### Calculated energy above the bulk, mean nearest-neighbour distance and layer spacing for sheets that contain phosphorus

Calculations with PET-OMat-S+D3(BJ) in UPET 0.3.1 give the energy above the bulk, mean nearest-neighbour distance and layer spacing of the 14 sheets that contain phosphorus shown in the table.

<table>
<tr><th>crystal</th><th>form</th><th>energy above the bulk (J/m²)</th><th>mean nearest-neighbour distance (Å)</th><th>layer spacing (Å)</th></tr>
<tr><td>InCuP2Se6</td><td>2 layers</td><td>0.278</td><td>2.281</td><td>6.422</td></tr>
<tr><td>Zn2PBr</td><td>3 layers</td><td>0.307</td><td>2.366</td><td>6.798</td></tr>
<tr><td>AgBiP2Se6</td><td>3 layers</td><td>0.350</td><td>2.336</td><td>6.546</td></tr>
<tr><td>SiP2</td><td>3 layers</td><td>0.405</td><td>2.250</td><td>7.006</td></tr>
<tr><td>ZrPI</td><td>2 layers</td><td>0.496</td><td>2.699</td><td>6.348</td></tr>
<tr><td>AsPTeSe2</td><td>2 layers</td><td>0.550</td><td>2.505</td><td>6.675</td></tr>
<tr><td>SnP2S6</td><td>2 layers</td><td>0.287</td><td>2.093</td><td>6.456</td></tr>
<tr><td>SiGe5P6</td><td>2 layers</td><td>0.422</td><td>2.331</td><td>6.249</td></tr>
<tr><td>TiPBr</td><td>2 layers</td><td>0.502</td><td>2.491</td><td>5.949</td></tr>
<tr><td>ZrHfP2Cl2</td><td>2 layers</td><td>0.396</td><td>2.559</td><td>5.925</td></tr>
<tr><td>MgPSe3</td><td>2 layers</td><td>0.330</td><td>2.313</td><td>6.667</td></tr>
<tr><td>As4P3I3</td><td>2 layers</td><td>0.387</td><td>2.557</td><td>7.678</td></tr>
<tr><td>ZnPS3</td><td>3 layers</td><td>0.327</td><td>2.136</td><td>6.410</td></tr>
<tr><td>Pd3P2S8</td><td>2 layers</td><td>0.510</td><td>2.113</td><td>7.316</td></tr>
</table>

Knowing the mean nearest-neighbour distance of a crystal in this table says little about its layer spacing. ZrHfP2Cl2 and As4P3I3 have nearly the same mean nearest-neighbour distance, 2.559 Å and 2.557 Å, but clearly different layer spacings: 5.925 Å and 7.678 Å. At one end of the layer spacing range stands As4P3I3 with 7.678 Å. At the other end stands ZrHfP2Cl2 with 5.925 Å.